**Computed density, mean nearest-neighbour distance and formation energy of crystals of three elements**

This table holds density, mean nearest-neighbour distance and formation energy of 9 crystals of three elements. None of it is measured. I calculated everything with PBEsol in Quantum ESPRESSO 7.5. I took the mean atomic mass from the formula, not from the calculations.

<table>
<tr><th>crystal</th><th>structure</th><th>density (g/cm³)</th><th>mean atomic mass (u)</th><th>mean nearest-neighbour distance (Å)</th><th>formation energy (eV/atom)</th></tr>
<tr><td>ScBiO3</td><td>P4mm</td><td>7.071</td><td>60</td><td>2.05</td><td>-2.3363</td></tr>
<tr><td>MoPbO3</td><td>cubic perovskite</td><td>9.311</td><td>70</td><td>2.15</td><td>-1.6342</td></tr>
<tr><td>BaTiSe3</td><td>P4mm</td><td>5.621</td><td>84</td><td>2.65</td><td>-1.4560</td></tr>
<tr><td>Hf2GaRh</td><td>Pmmm</td><td>12.770</td><td>132</td><td>2.83</td><td>-0.6050</td></tr>
<tr><td>SnPb4Se5</td><td>I4/mmm</td><td>7.993</td><td>134</td><td>3.01</td><td>-0.5218</td></tr>
<tr><td>NaAgO</td><td>half-Heusler</td><td>5.578</td><td>49</td><td>2.42</td><td>-0.4859</td></tr>
<tr><td>Sn6SeS5</td><td>P-3m1</td><td>5.470</td><td>79</td><td>2.88</td><td>-0.4701</td></tr>
<tr><td>Ti5W3C4</td><td>R3m</td><td>9.251</td><td>70</td><td>2.09</td><td>-0.4421</td></tr>
<tr><td>Cu3AgO2</td><td>Cmce</td><td>6.634</td><td>55</td><td>1.87</td><td>-0.3257</td></tr>
</table>

Of all entries, SnPb4Se5 has the largest mean nearest-neighbour distance (3.01 Å) and Cu3AgO2 the smallest (1.87 Å). Where the mean nearest-neighbour distance is larger, the mean atomic mass is mostly higher as well. Compare NaAgO and ScBiO3. The mean nearest-neighbour distance of NaAgO is larger (2.42 Å against 2.05 Å), but its mean atomic mass, 49 u, is lower than that of ScBiO3, 60 u.